Electron affinity, band gap and ionisation energy of films with (010) faces

Calculated electron affinity, band gap and ionisation energy are tabulated for 15 films with (010) faces. Calculations were done with r2SCAN in GPAW. Relaxation of the structures was done earlier, with PBE, a different method.

```
crystal,crystal structure,film,electron affinity (eV),band gap (eV),ionisation energy (eV)
Ga5SbAs4(010),Cm,6.2 Å,4.649,0.5,5.18
In4SbAsP2(010),Cm,8.7 Å,3.958,1.2,5.19
AlGaInAs3(010),–,"10 Å, As at the surface",4.148,1.1,5.24
AlIn4As5(010),Cm,6.5 Å,4.500,0.7,5.24
AlGa5As6(010),Cm,6.1 Å,4.774,0.6,5.40
Ga4SbAs2P(010),Cm,4.1 Å,3.720,1.7,5.46
Al2GaAsP2(010),Imm2,17.8 Å,4.237,1.3,5.56
Al3GaAs3P(010),Cm,10.0 Å,4.433,1.2,5.60
Al2Ga2InAs5(010),Cm,4.1 Å,3.566,2.1,5.64
GaAlP2(010),Pmc2_1,6.7 Å,3.962,1.9,5.85
Ga3AlN4(010),Cm,8.0 Å,3.714,2.3,6.00
AlGa2N3(010),Imm2,9.5 Å,3.686,2.4,6.12
HfTiS4(010),Pc,18.6 Å,5.369,0.9,6.25
GaInS3(010),Cm,7.7 Å,4.300,2.3,6.61
HfSnO4(010),P2_1/m,7.0 Å,4.140,3.4,7.52
```

Where the band gap is larger, the ionisation energy is usually higher as well. The trend is not followed by Ga4SbAs2P(010) and HfTiS4(010). The band gap of Ga4SbAs2P(010) is larger (1.7 eV, against 0.9 eV for HfTiS4(010)), while the ionisation energy of Ga4SbAs2P(010), at 5.46 eV, is lower than the 6.25 eV of HfTiS4(010). The tendency is also broken by In4SbAsP2(010) and AlGa5As6(010). The band gap of In4SbAsP2(010) is larger than that of AlGa5As6(010) (1.2 eV compared with 0.6 eV), yet In4SbAsP2(010) shows a lower ionisation energy (5.19 eV compared with 5.40 eV). At 7.52 eV, the ionisation energy of HfSnO4(010) is the highest in the table. The lowest is that of Ga5SbAs4(010), at 5.18 eV. The 9 crystals that contain arsenic have a mean ionisation energy of 5.39 eV, the others a mean of 6.39 eV.